Work function and maximum atomic spin moment of films that contain cobalt

We calculated work function and maximum atomic spin moment for 10 films that contain cobalt with WC, using SIESTA 5.4.2. The table gives the results. Before the calculations, each structure was relaxed with PBEsol.

| crystal | crystal structure | film | work function (eV) | max. spin moment of an atom (μB) |
|---|---|---|---|---|
| BaCo2As2(101) | I4/mmm | 3.7 Å | 4.003 | 0.91 |
| CoAg(11-20) | WC type | 8.0 Å | 4.057 | 1.81 |
| Mn2Fe2Co(110) | C2/m | 11.1 Å | 4.089 | 2.75 |
| LaCo2As2(101) | I4/mmm | 11.2 Å | 4.402 | 0.77 |
| Co2C(100) | Pnnm | 6.5 Å | 4.451 | 0.88 |
| CoNi(110) | P4/mmm | 10.3 Å | 4.617 | 1.91 |
| Fe5Co4Ni(110) | P4/mmm | 7.9 Å | 4.658 | 3.00 |
| CrAlCo2(110) | Heusler | 4.0 Å | 4.754 | 0.00 |
| Co3Mo(0001) | P6_3/mmc | 4.0 Å | 4.769 | 0.81 |
| CoRh(10-10) | NiAs type | 4.5 Å | 4.925 | 1.89 |

The work function is largest for CoRh(10-10), at 4.925 eV, and smallest for BaCo2As2(101), at 4.003 eV. In this set, the work function does not follow the maximum atomic spin moment in any clear way.